# Computed values of density and mean nearest-neighbour distance: crystals of space group C2/m

For each of 8 crystals of space group C2/m, the table gives density and mean nearest-neighbour distance. The values come from calculations with PBE, carried out in the unnamed code.

| crystal | density (g/cm³) | mean nearest-neighbour distance (Å) |
|---|---|---|
| KHf2TiO6 | 5.8 | 2.070 |
| HfTi5N6 | 6.9 | 2.107 |
| Zn6CdO7 | 6.9 | 2.134 |
| Ga3Pd7 | 10.5 | 2.566 |
| Ge2SnS3 | 4.5 | 2.681 |
| CsYZn8 | 4.9 | 2.763 |
| TaAl4 | 5.7 | 2.789 |
| CsYMg8 | 2.3 | 3.173 |

- The density is highest for Ga3Pd7 (10.5 g/cm³) and lowest for CsYMg8 (2.3 g/cm³).
- Where the density is higher, the mean nearest-neighbour distance is mostly smaller.
- The tendency does not hold in every case. Compare Ga3Pd7 and KHf2TiO6: the former has the higher density (10.5 g/cm³ against 5.8 g/cm³), but its mean nearest-neighbour distance is larger (2.566 Å against 2.070 Å).
- KHf2TiO6 and TaAl4 have nearly the same density (5.8 g/cm³ and 5.7 g/cm³), but their mean nearest-neighbour distance differs clearly: 2.070 Å and 2.789 Å.